The values in this table are electron affinity, minimum direct gap and ionisation energy for 10 films that contain titanium, calculated in the unnamed code at the r2SCAN level. The atomic positions and cell shapes were taken from a prior PBEsol relaxation.

```
crystal            crystal structure                     film  electron affinity (eV)  minimum direct gap (eV)  ionisation energy (eV)
TiWO4(100)                      Imm2                    8.0 Å                   3.203                     0.41                    3.45
Hf2TiSi3C6(11-20)                  –  10 Å, Ti at the surface                   3.410                     1.02                    4.16
HfTiCo2Sb2(11-20)                R3m                    8.4 Å                   3.990                     0.34                    4.27
Ti3O5(001)                      Cmcm                    5.0 Å                   3.669                     1.28                    4.87
TiSiN2O(010)                      Cc                    8.7 Å                   3.173                     2.10                    5.27
ZrTiPb2O6(010)                  Amm2                    8.0 Å                   2.461                     3.30                    5.64
HfTiSe4(010)                      Pc                   19.4 Å                   5.504                     0.68                    5.96
CdTiO3(10-11)                    R-3                    8.7 Å                   3.196                     3.28                    6.38
TiO2(110)                          –   12 Å, O at the surface                   4.410                     2.68                    7.08
HfTiO4(100)                     C2/m                   18.1 Å                   3.590                     3.88                    7.43
```

On the whole, the ionisation energy rises along with the minimum direct gap: where the minimum direct gap is larger, the ionisation energy is usually higher too. An example that does not fit is Ti3O5(001) against HfTiSe4(010): 1.28 eV against 0.68 eV in minimum direct gap, but 4.87 eV against 5.96 eV in ionisation energy, so the ionisation energy of Ti3O5(001) is lower. HfTiO4(100) has the largest minimum direct gap, at 3.88 eV, while HfTiCo2Sb2(11-20) has the smallest, at 0.34 eV.